Calculations with PET-OMat-S in UPET supplied the mean nearest-neighbour distance, density and formation energy shown for the 18 crystals of space group C2/m that contain silicon in this table. Unlike the other columns, the mean atomic mass comes from the formula alone and not from the calculations.

```
crystal       mean nearest-neighbour distance (Å)  density (g/cm³)  formation energy (eV/atom)  mean atomic mass (u)
Pt6Si3Ge                                    2.499             14.2                     -0.6141                 132.7
SiGePb2                                     2.618              7.2                      0.2552                 128.8
Ti2SiTe6                                    2.754              5.7                     -0.4572                  98.8
TaW3Si8                                     2.636              9.5                     -0.3453                  79.8
SiGeSn                                      2.494              4.6                      0.0841                  73.1
W3MoSi8                                     2.608              8.8                     -0.3722                  72.7
Hf3Co4Ni2Si6                                2.364              8.7                     -0.7425                  70.5
VW3Si8                                      2.591              8.5                     -0.3639                  68.9
Zr2Si3Sb                                    2.611              5.8                     -0.5391                  64.7
Zr2GaSi3                                    2.602              5.4                     -0.6214                  56.1
SiSnC                                       1.913              5.0                      0.4762                  52.9
Co3IrSi8                                    2.334              6.0                     -0.4412                  49.5
CoNi2IrSi8                                  2.341              6.0                     -0.4187                  49.4
CaZrCo4Si4                                  2.382              5.6                     -0.6952                  47.9
SiGe2Sn3N8                                  2.002              6.6                     -0.0160                  45.8
FeSi                                        2.346              5.7                     -0.3309                  42.0
Co3NiSi8                                    2.312              5.0                     -0.4439                  38.3
Al6Si                                       2.782              2.8                      0.0582                  27.1
```

No crystal here exceeds SiSnC in formation energy, and none falls below Hf3Co4Ni2Si6, whose value of -0.7425 eV/atom compares with 0.4762 eV/atom for SiSnC. Whatever the formation energy, the density varies without any evident dependence on it in this set. Although Pt6Si3Ge and Zr2GaSi3 are almost equal in formation energy (-0.6141 eV/atom and -0.6214 eV/atom), they differ markedly in density (14.2 g/cm³ and 5.4 g/cm³). The 3 crystals that contain tin have a mean formation energy of 0.1814 eV/atom, while the remaining ones average -0.4048 eV/atom.